Here are 7 crystals that contain gallium, each with its band gap and minimum optical phonon frequency. None of these numbers is measured. They come from PBE+D3(BJ) calculations that I ran in GPAW 26.7.0.

```
crystal,structure,band gap (eV),min. optical phonon at Γ (cm⁻¹)
Ga2TeS,P-6m2,0.0,20.9
Ga2SiTe,P3m1,0.0,42.1
NaGaTeSe,P-6m2,0.0,-46.2
GaAs,R-3m,0.2,48.0
GaS,R3m,1.5,69.6
AlGaBi2,P-4m2,0.0,31.6
GaAs,wurtzite,0.4,52.0
```

GaS has the highest minimum optical phonon frequency here (69.6 cm⁻¹), while NaGaTeSe sits at the other end with -46.2 cm⁻¹. I see a general tendency for the minimum optical phonon frequency to be higher when the band gap is larger. It is a tendency, not a law. The 3 crystals that contain tellurium average 5.6 cm⁻¹ in minimum optical phonon frequency. The remaining ones average 50.3 cm⁻¹. The negative numbers among these phonon frequencies stand for imaginary ones. Their presence means this form of the structure is not stable.